# Lead-doped crystals: distance to the site's neighbours and substitution energy

Calculated values (MACE-MPA-0, MACE 0.3.16) of the distance to the site's neighbours and substitution energy are tabulated for 16 lead-doped crystals.

| crystal | crystal structure | defect | mean distance to neighbours (Å) | substitution energy (eV) |
|---|---|---|---|---|
| Mg5Al3 | Amm2 | Pb-doped, cell of 64 atoms | 3.16 | 0.13 |
| AlCoAg | P3m1 | Pb-doped, cell of 27 atoms | 2.98 | 0.16 |
| InAgSe2 | R-3m | Pb-doped, cell of 28 atoms | 3.01 | 0.33 |
| AlBiO3 | R3c | Pb-doped, cell of 40 atoms | 2.56 | 0.66 |
| Al2In3Sb4As | Cm | Pb-doped, cell of 30 atoms | 2.92 | 0.72 |
| Zr10Sn7 | P-31m | Pb-doped, cell of 34 atoms | 2.86 | 0.98 |
| GaCd2CuSe4 | I-42m | Pb-doped, cell of 32 atoms | 2.85 | 1.11 |
| AlGaIn4P6 | Cm | Pb-doped, cell of 48 atoms | 2.68 | 1.33 |
| InAlN2 | I-42d | Pb-doped, +1.2% biaxial strain in the (001) plane, cell of 32 atoms | 2.25 | 1.79 |
| Sc3Ga2InN6 | Cm | Pb-doped, cell of 48 atoms | 2.40 | 2.27 |
| NaScO2 | R-3m | Pb-doped, +4.5% biaxial strain in the (0001) plane, cell of 28 atoms | 2.60 | 2.85 |
| ZrSe | NiAs type | Pb-doped, cell of 36 atoms | 2.93 | 3.09 |
| Lu3GaO6 | R-3 | Pb-doped, cell of 40 atoms | 2.18 | 3.94 |
| Al4C3 | R-3m | Pb-doped, cell of 28 atoms | 2.14 | 3.94 |
| GaBN2 | P3m1 | Pb-doped, cell of 48 atoms | 2.13 | 4.98 |
| Zr2HfTiN4 | P2/m | Pb-doped, cell of 32 atoms | 2.40 | 6.67 |

Substitution energy: maximum for Pb-doped Zr2HfTiN4 (6.67 eV), minimum for Pb-doped Mg5Al3 (0.13 eV). Crystals with a higher substitution energy mostly have a smaller distance to the site's neighbours. An exception is Pb-doped ZrSe: its substitution energy is higher than that of Pb-doped AlBiO3 (3.09 eV against 0.66 eV), yet its distance to the site's neighbours is larger (2.93 Å against 2.56 Å). The 4 crystals that contain nitrogen have a mean substitution energy of 3.93 eV, the others one of 1.60 eV. Neutral defects are assumed throughout. The energies are referred to exchange of atoms with the pure elements.